**Crystals of four elements: calculated maximum zone-centre phonon frequency without LO shift and mean nearest-neighbour distance**

The table gives the maximum zone-centre phonon frequency without LO shift and mean nearest-neighbour distance calculated for 14 crystals of four elements. The calculations were performed with UPET 0.3.1 at the PET-MAD-S 1.6 level.

| crystal | structure | max. phonon at Γ, no LO shift (cm⁻¹) | mean nearest-neighbour distance (Å) |
|---|---|---|---|
| AlIn3B2N6 | Cm | 1033.24 | 1.737 |
| Al3InB2N6 | P3m1 | 1187.70 | 1.747 |
| ZrWGe4O8 | P2/m | 651.69 | 1.966 |
| TaNb2CN2 | P3m1 | 709.79 | 2.227 |
| GaIn6As5N2 | R3m | 529.45 | 2.398 |
| Ca3Zr3Sn2C2 | P-4m2 | 602.08 | 2.523 |
| Cd3PbSeS3 | P3m1 | 290.81 | 2.598 |
| TaNbCu6Te8 | P-42m | 260.45 | 2.611 |
| CsAgClF | P4/mmm | 338.03 | 2.611 |
| ZnCdBi4Se8 | C2 | 213.61 | 2.650 |
| BaCaCl2F2 | R-3m | 282.52 | 2.736 |
| RbLaAl2Ge2 | Pmm2 | 376.21 | 2.786 |
| SrLi2CdSb2 | Pmc2_1 | 333.31 | 2.911 |
| NaLaTeSe | R3m | 163.23 | 3.103 |

Of all entries, NaLaTeSe shows the largest mean nearest-neighbour distance (3.103 Å) and AlIn3B2N6 the smallest (1.737 Å). On the whole, crystals with a larger mean nearest-neighbour distance are found to have a lower maximum zone-centre phonon frequency without LO shift. A deviation is observed for RbLaAl2Ge2 compared with TaNbCu6Te8. Its mean nearest-neighbour distance is larger (2.786 Å against 2.611 Å), but its maximum zone-centre phonon frequency without LO shift (376.21 cm⁻¹) is higher than that of TaNbCu6Te8 (260.45 cm⁻¹).

Calculations of this kind do not establish whether all of these crystals can be made, and some of them exist only on paper.